**The defect formation energy and gap between filled and empty levels of selenium vacancies**

The table below lists the calculated defect formation energy and gap between filled and empty levels of 19 selenium vacancies. All values were obtained with PBE+D3(BJ) in VASP.

```
crystal      crystal structure                                                                                defect  defect formation energy (eV)  gap between filled and empty levels (eV)
In8TeSe6S                   Cm                                            Se vacancy (site 2 of 6), cell of 31 atoms                           2.4                                     0.293
WSe2                  P6_3/mmc                  Se vacancy, −3% biaxial strain in the (0001) plane, cell of 23 atoms                           2.7                                     0.630
W2Mo2Se7S                 P3m1                                            Se vacancy (site 4 of 7), cell of 35 atoms                           3.1                                     0.606
WMoSe2S2                  P3m1                                            Se vacancy (site 2 of 4), cell of 35 atoms                           2.8                                     0.095
TiSn3Se4S4                P3m1                                            Se vacancy (site 3 of 4), cell of 47 atoms                           2.0                                     0.000
Bi4Se3                    R-3m  Se vacancy (6-fold site), +0.8% biaxial strain in the (0001) plane, cell of 27 atoms                           1.6                                     0.000
ScSb3Te2Se4                R3m                                  Se vacancy (next to 3 Sb and 3 Sc), cell of 29 atoms                           2.6                                     0.271
Sb4Te3Se3                   Pm                                            Se vacancy (site 5 of 6), cell of 39 atoms                           1.6                                     0.201
W3MoSe7S                  P3m1                                            Se vacancy (site 4 of 7), cell of 35 atoms                           3.0                                     0.476
HfSeS                     P3m1                Se vacancy, +1.5% biaxial strain in the (0001) plane, cell of 26 atoms                           3.5                                     0.000
W3MoSe8                  P-6m2                                            Se vacancy (site 2 of 4), cell of 35 atoms                           3.2                                     0.688
In6Se5S                     Cm                                            Se vacancy (site 1 of 5), cell of 35 atoms                           2.2                                     0.466
HfSe2                CdI2 type                Se vacancy, −1.5% biaxial strain in the (0001) plane, cell of 26 atoms                           1.4                                     0.000
GeSn3Se8                  P2/m                                            Se vacancy (site 2 of 4), cell of 23 atoms                           0.8                                     0.179
BiSe                     P-3m1                                            Se vacancy (site 1 of 3), cell of 35 atoms                           1.9                                     0.000
PtSnSe2S2                   Pm                                  Se vacancy (next to 1 Pt and 2 Sn), cell of 23 atoms                           1.4                                     0.531
Ga2TeSe                    R3m                                                          Se vacancy, cell of 27 atoms                           3.2                                     0.128
GaSe                       R3m                                            Se vacancy (site 1 of 2), cell of 27 atoms                           1.7                                     0.498
In4TeSe2S                 P3m1                                            Se vacancy (site 2 of 2), cell of 31 atoms                           2.3                                     0.208
```

Within this set, gap between filled and empty levels and defect formation energy vary without an evident link. Separating out the 5 crystals that contain tungsten gives an average gap between filled and empty levels of 0.499 eV for this group and 0.198 eV for all others. Only neutral defects are treated, and the energies assume that atoms are exchanged with the pure elements.